The table lists minimum optical phonon frequency, bulk modulus and Young's modulus for 15 crystals that contain oxygen. All values were calculated with PBEsol in VASP.

```
crystal    structure  min. optical phonon at Γ (cm⁻¹)  bulk modulus (GPa)  Young's modulus (GPa)
MoSiO4          Cmmm                           133.73              294.40                  413.2
Ca2SiGeO6      Fm-3m                          -191.51              211.12                  346.9
OsO3       ReO3 type                           320.99              250.19                  318.3
NbAlO4          Pbcn                            95.98              242.30                  303.4
NaSbO3        P4/mbm                           103.13              148.76                  250.9
ScNbO4          Cmmm                          -112.96              198.79                  239.6
CoPdO2          R-3m                           160.89              233.31                  238.3
Al2CO          P-4m2                           299.41              155.78                  230.8
TeO3            R-3c                           197.64               98.62                  225.0
ZnCdO2        P4/mmm                           -95.46              160.73                  146.8
MgZn5O6           R3                            93.84              140.75                  110.8
Cd2MoSiO7         Cm                            69.44               97.19                   86.5
SiO2        P4_32_12                            45.20               14.08                   61.5
NaLiO4          P2/m                            94.76               46.28                   38.7
RbYTeO          Pmm2                            49.59               29.13                   25.2
```

- In most cases, the bulk modulus is higher when the Young's modulus is higher. This is a tendency, not a law.
- Ca2SiGeO6 goes against this. Its Young's modulus is higher than that of NbAlO4, 346.9 GPa against 303.4 GPa. Yet its bulk modulus is lower: 211.12 GPa against 242.30 GPa.
- Bulk modulus spans from 14.08 GPa for SiO2 to 294.40 GPa for MoSiO4. So MoSiO4 has the highest bulk modulus and SiO2 the lowest bulk modulus.

Read negative values in the table as imaginary frequencies. When one appears, the structure cannot be stable in this arrangement. These results say nothing about whether the crystals can all be made. Some are known only on paper.